This table holds the calculated volume per atom and density of 6 crystals of space group Pm-3n. The calculations were done in VASP 6.6.1 at the RPBE level. No calculation is involved in the mean atomic mass. It is fixed by the formula.

| crystal | volume per atom (Å³) | mean atomic mass (u) | density (g/cm³) |
|---|---|---|---|
| Lu | 32.21 | 174.97 | 9.02 |
| Ge | 20.44 | 72.63 | 5.90 |
| Ta | 19.04 | 180.95 | 15.78 |
| Ta3Sb | 18.94 | 166.15 | 14.57 |
| Ru | 14.45 | 101.07 | 11.62 |
| Mn | 11.02 | 54.94 | 8.28 |

Of all crystals here, Ge comes out with the lowest density, 5.90 g/cm³. At the other end is Ta, with 15.78 g/cm³. On the whole, a higher density tends to come with a higher mean atomic mass.

Ta3Sb and Lu go against this tendency. With a density of 14.57 g/cm³, Ta3Sb is above Lu (9.02 g/cm³), while the mean atomic mass of Ta3Sb, 166.15 u, is lower than that of Lu, 174.97 u. Although the atoms of Lu are heavier, it is the less dense of the two. The reason is that they take up more room: a volume per atom of 32.21 Å³ against 18.94 Å³ for Ta3Sb. Density is mean atomic mass over volume per atom, so the extra room more than makes up for the heavier atoms.